The table below lists 13 crystals of space group P-43m. For each crystal it gives the bulk modulus, band gap and volume per atom. All values were calculated with PBE+D3(BJ) in SIESTA 5.4.2.

```
crystal	bulk modulus (GPa)	band gap (eV)	volume per atom (Å³)
CdHg3Te4	49.21	0.0	34.1
Cd4SO3	89.59	0.0	18.6
Al4Sb3As	57.71	0.9	27.8
Mg3Ag2Te4	41.80	1.1	30.9
Ga4AsP3	73.24	1.3	21.2
Na2Cd3Te4	31.19	1.1	33.0
CaZn3O4	106.33	1.6	13.2
Mg3Ag2Se4	48.65	1.0	25.6
Ga4As3P	73.33	0.7	22.6
Al4SbAs3	67.97	0.8	24.6
Mg3Ag2S4	53.61	1.3	22.3
Zn3CdO4	154.72	0.5	12.9
Cd4S3O	66.31	0.5	22.8
```

Let us start with the volume per atom. CdHg3Te4 has the largest volume per atom in the table, at 34.1 Å³. Zn3CdO4 has the smallest, at 12.9 Å³. Now compare the bulk modulus with the volume per atom. Crystals with a higher bulk modulus mostly have a smaller volume per atom. This is a tendency, not a strict rule. The trend has exceptions, and Al4SbAs3 and Mg3Ag2S4 are one example. Al4SbAs3 has a higher bulk modulus than Mg3Ag2S4 (67.97 GPa versus 53.61 GPa). Still, the volume per atom of Al4SbAs3 is larger (24.6 Å³ versus 22.3 Å³). Consider Mg3Ag2S4 22.3 Å³, Mg3Ag2Se4 25.6 Å³, Mg3Ag2Te4 30.9 Å³. From one crystal to the next, one element is replaced by the next heavier one in its group. Each time, the volume per atom increases.